Calculated volume per atom, density and density of states near the Fermi level of crystals that contain nickel

In this exercise we work with 14 crystals that contain nickel, whose volume per atom, density and density of states near the Fermi level were computed at the PBEsol level in ABINIT.

```
crystal                volume per atom (Å³)  density (g/cm³)  DOS within 0.2 eV of the Fermi level (states/eV per atom)
AlNiBN (P4/nmm)                       9.194             4.99                                                       0.17
Ni5GeAs (P4/mmm)                     11.809             8.86                                                       0.60
Al2NiCu (Heusler)                    12.221             5.99                                                       0.23
Al2NiCu (R3m)                        13.037             5.61                                                       0.46
NiSi2 (fluorite)                     13.043             4.87                                                       0.30
NbNiRuSi2 (I-4m2)                    13.650             7.51                                                       0.55
LuNi2 (cubic Laves)                  14.063            11.51                                                       0.62
NiMo3 (Pm-3n)                        14.102            10.20                                                       1.05
NiCl (rock salt)                     14.306             5.46                                                       0.77
NiW3 (Cu3Au type)                    14.397            17.60                                                       0.77
Nb3Ni (Cu3Au type)                   15.869             8.83                                                       1.38
Ta3Ni (Cu3Au type)                   16.000            15.61                                                       1.16
ZrNi (Pnma)                          16.184             7.69                                                       0.74
InNiSb (half-Heusler)                19.780             8.26                                                       0.37
```

Density of states near the Fermi level and density tend to move together here, a higher density of states near the Fermi level mostly coming with a higher density. Against the tendency, NiCl combines a higher density of states near the Fermi level than InNiSb (0.77 states/eV per atom against 0.37 states/eV per atom) with a density that is lower (5.46 g/cm³ against 8.26 g/cm³). We find a further exception in Nb3Ni and NiW3. Although Nb3Ni has the higher density of states near the Fermi level of the two, 1.38 states/eV per atom compared with 0.77 states/eV per atom, its density (8.83 g/cm³) is lower than that of NiW3 (17.60 g/cm³). Of all entries, NiW3 shows the highest density (17.60 g/cm³), while NiSi2 shows the lowest (4.87 g/cm³). Among the crystals, 3 contain aluminium. Their mean density is 5.53 g/cm³, while that of the others is 9.67 g/cm³.